## Crystals of space group I4/m that contain nitrogen and their elastic constant C11 and lattice parameter a

Below, the table shows the elastic constant C11 and lattice parameter a of 10 crystals of space group I4/m that contain nitrogen, as we calculate them with PET-OMAD-S in UPET.

```
crystal  C11 (GPa)   a (Å)
ZrHf4N5      532.0  7.1276
Hf5CN4       528.0  7.1505
HfNb4N5      519.0  7.0334
ZrTi4N5      508.5  6.7717
Nb4CN4       471.8  6.9079
YAl4N5       471.4  6.6276
Sc4AlN5      413.6  6.9327
Y4HfN5       391.9  7.5350
Sc4InN5      366.4  7.1200
YIn4N5       282.0  7.3772
```

- At 7.5350 Å, the lattice parameter a of Y4HfN5 is the largest lattice parameter a in the table. The smallest lattice parameter a belongs to YAl4N5, with 6.6276 Å.
- In this table, the lattice parameter a and the elastic constant C11 show no clear relation.
- With a lattice parameter a of 7.1505 Å for Hf5CN4 and 7.1200 Å for Sc4InN5, the two crystals are almost equal in this respect, yet the elastic constant C11 is 528.0 GPa for Hf5CN4 and 366.4 GPa for Sc4InN5.
- The 4 crystals that contain hafnium have a mean lattice parameter a of 7.2116 Å, while the others average 6.9562 Å.